The table lists the effective hole mass and effective electron mass of 7 crystals that contain lead, calculated with mBJ in VASP 6.6.1. All calculations use structures previously relaxed with PBEsol.

| crystal | structure | hole mass (mₑ) | electron mass (mₑ) |
|---|---|---|---|
| HfSnPb2O6 | I4mm | 0.798 | 0.373 |
| TiSnPb2O6 | I4mm | 0.731 | 0.461 |
| HfSnPb2O6 | I4/m | 1.028 | 0.373 |
| HfTiPb2O6 | Imm2 | 0.603 | 1.206 |
| GePbSeS | R3m | 0.121 | 0.180 |
| ZrSnPb2O6 | I4mm | 0.785 | 0.370 |
| Zr2TiSnPb4O12 | I4mm | 0.746 | 0.669 |

The data show no systematic dependence of effective electron mass on effective hole mass. Mean effective electron mass: 0.779 mₑ for the 3 crystals that contain titanium, 0.324 mₑ for the rest.

Whether each of these crystals can actually be made is not determined by such calculations, and some are known only on paper.